## Crystals of space group I-42m: estimated Vickers hardness, elastic constant C13, transverse speed of sound and elastic constant C33

For 9 crystals of space group I-42m, the estimated Vickers hardness, elastic constant C13, transverse speed of sound and elastic constant C33 below were calculated with PBEsol in VASP.

<table>
<tr><th>crystal</th><th>estimated Vickers hardness (GPa)</th><th>C13 (GPa)</th><th>transverse speed of sound (km/s)</th><th>C33 (GPa)</th></tr>
<tr><td>AlIn3Sb4</td><td>3</td><td>34.9</td><td>2.04</td><td>65</td></tr>
<tr><td>Al3GaSb4</td><td>4</td><td>39.7</td><td>2.54</td><td>81</td></tr>
<tr><td>In4SbAs2P</td><td>4</td><td>43.2</td><td>2.18</td><td>76</td></tr>
<tr><td>Ga4SbAs3</td><td>6</td><td>45.7</td><td>2.70</td><td>101</td></tr>
<tr><td>In4SbP3</td><td>4</td><td>46.7</td><td>2.37</td><td>84</td></tr>
<tr><td>Ga4SbAs2P</td><td>6</td><td>48.4</td><td>2.84</td><td>106</td></tr>
<tr><td>Al4SbAs2P</td><td>6</td><td>53.4</td><td>3.23</td><td>103</td></tr>
<tr><td>Ga4AsP3</td><td>8</td><td>57.2</td><td>3.36</td><td>128</td></tr>
<tr><td>Si7C</td><td>11</td><td>77.7</td><td>5.41</td><td>186</td></tr>
</table>

Where the transverse speed of sound is higher, the elastic constant C33 tends to be higher as well. Compare Al3GaSb4 and In4SbP3: Al3GaSb4 has the higher transverse speed of sound (2.54 km/s, 2.37 km/s), but the lower elastic constant C33 (81 GPa, 84 GPa). Across Al4SbAs2P 3.23 km/s, Ga4SbAs2P 2.84 km/s, In4SbAs2P 2.18 km/s, where one element moves down its group, the transverse speed of sound drops step by step.